Crystals of three elements and their density and volume per atom

The density and volume per atom of 16 crystals of three elements follow. They were calculated with CP2K 2026.2, using rev-vdW-DF2. The mean atomic mass is taken directly from the formula.

| crystal | density (g/cm³) | volume per atom (Å³) | mean atomic mass (u) |
|---|---|---|---|
| YInN2 (P4/mmm) | 6.85 | 14.0 | 57.9 |
| Ta2Nb4C3 (P-3m1) | 10.10 | 14.1 | 85.5 |
| TaNbP2 (Pmm2) | 8.73 | 16.0 | 84.0 |
| TaVO5 (I4mm) | 4.35 | 17.0 | 44.6 |
| LiInO (C2/m) | 4.48 | 17.0 | 45.9 |
| TiSeS (P6_3mc) | 4.23 | 20.8 | 53.0 |
| HgRuP2 (R3m) | 7.12 | 21.2 | 90.9 |
| TiSnS4 (C2/m) | 3.84 | 21.2 | 49.1 |
| Mg2CdS3 (I-4m2) | 2.93 | 24.3 | 42.9 |
| CaPb3S4 (Pm-3m) | 6.18 | 26.5 | 98.7 |
| PbSnS2 (P4/mmm) | 6.06 | 26.7 | 97.5 |
| W3MoTe8 (P-6m2) | 8.63 | 26.8 | 139.0 |
| NbW3Te8 (P-6m2) | 8.61 | 26.8 | 138.8 |
| Ge2Sb2Se5 (Cm) | 5.31 | 27.2 | 87.1 |
| LaSn2Pb (P4/mmm) | 8.12 | 29.8 | 145.9 |
| HgCdTe2 (Ima2) | 6.46 | 36.5 | 142.1 |

The largest volume per atom belongs to HgCdTe2, at 36.5 Å³. The smallest volume per atom belongs to YInN2, at 14.0 Å³. As a rule, the mean atomic mass is higher where the volume per atom is larger. The rule is not strict. An exception: Mg2CdS3 has a larger volume per atom than Ta2Nb4C3 (24.3 Å³ against 14.1 Å³). Its mean atomic mass is lower all the same (42.9 u against 85.5 u). The volume per atom is almost equal for PbSnS2 (26.7 Å³) and NbW3Te8 (26.8 Å³). The mean atomic mass is not: 97.5 u against 138.8 u.